Using VASP 6.6.1 with DD-PBE0, we calculated the minimum direct gaps of 9 crystals of two elements. The table summarizes the values. The calculations were performed on crystal structures previously relaxed with r2SCAN. The mean atomic mass in the table is not a result of the calculations. It follows directly from the formula.

```
crystal    structure  mean atomic mass (u)  minimum direct gap (eV)
BeO         P4_2/mnm                 12.51                     10.7
SiO2            P2_1                 20.03                     10.3
NaN3            C2/m                 16.25                      7.9
MgO         P4_2/mnm                 20.15                      6.7
SeO2      P2_12_12_1                 36.99                      5.7
BaH2            Pnma                 46.45                      5.0
BP       zinc blende                 20.89                      4.1
BP          wurtzite                 20.89                      3.5
CdS      zinc blende                 72.23                      2.1
```

The mean atomic mass and the minimum direct gap mostly move in opposite directions. A crystal with a higher mean atomic mass usually has a smaller minimum direct gap. One exception: BaH2 has a higher mean atomic mass than BP (wurtzite) (46.45 u against 20.89 u), while the minimum direct gap of BaH2 is larger (5.0 eV against 3.5 eV). Although SiO2 and MgO share almost the same mean atomic mass (20.03 u against 20.15 u), the minimum direct gap of SiO2 is 10.3 eV and that of MgO is 6.7 eV.